Below are calculated formation energy and net spin moment per atom for 8 crystals that contain fluorine. Method: PBE+U, program: VASP. The mean atomic mass is simply taken from each formula and isn't part of the calculated results.

| crystal | structure | formation energy (eV/atom) | net moment per atom (μB) | mean atomic mass (u) |
|---|---|---|---|---|
| KNaNiF5 | C2/m | -2.50 | 0.00 | 27 |
| V9CrO15F5 | Amm2 | -2.63 | 0.53 | 28 |
| LiVSnF6 | P312 | -3.01 | 0.22 | 32 |
| LiNi6Ag2F18 | P321 | -2.11 | 0.11 | 34 |
| MnPdF4 | I4/mcm | -2.17 | 0.00 | 40 |
| TaFeF6 | P4_2/mcm | -2.98 | 0.38 | 44 |
| Rb2Cd3NiF10 | P-1 | -2.55 | 0.12 | 47 |
| VHgF4 | I4_1md | -2.37 | 0.00 | 55 |

Crystals with a larger net spin moment per atom mostly have a lower formation energy, though not in every case. Compare V9CrO15F5 and LiVSnF6: V9CrO15F5 has a net spin moment per atom of 0.53 μB and LiVSnF6 one of 0.22 μB, so V9CrO15F5 has the larger net spin moment per atom. Its formation energy is higher, though: -2.63 eV/atom for V9CrO15F5, -3.01 eV/atom for LiVSnF6.